The table lists elastic constant C11 and bulk modulus for 7 crystals of three elements, all calculated with PET-OMat-S in UPET.

```
crystal            C11 (GPa)  bulk modulus (GPa)
Ti2CuRu (P4/mmm)       265.1               157.9
Ga2Fe9Si (I4/mmm)      264.1               127.7
Al8Pt5Ru3 (Pm-3m)      229.3               192.3
Cd4SnSe5 (I4/mmm)       87.7                54.9
GdLuTe2 (R-3m)          82.8                58.4
ZnGeSb2 (I-42d)         59.2                43.0
HfWTe8 (P422)           56.7                26.6
```

A tendency showed between elastic constant C11 and bulk modulus: the two mostly rose together. Ti2CuRu and Al8Pt5Ru3 did not fit the tendency. Ti2CuRu had the higher elastic constant C11, 265.1 GPa against 229.3 GPa, and still the lower bulk modulus, 157.9 GPa against 192.3 GPa. At the top of the range in bulk modulus stood Al8Pt5Ru3 with 192.3 GPa, and at the bottom HfWTe8 with 26.6 GPa.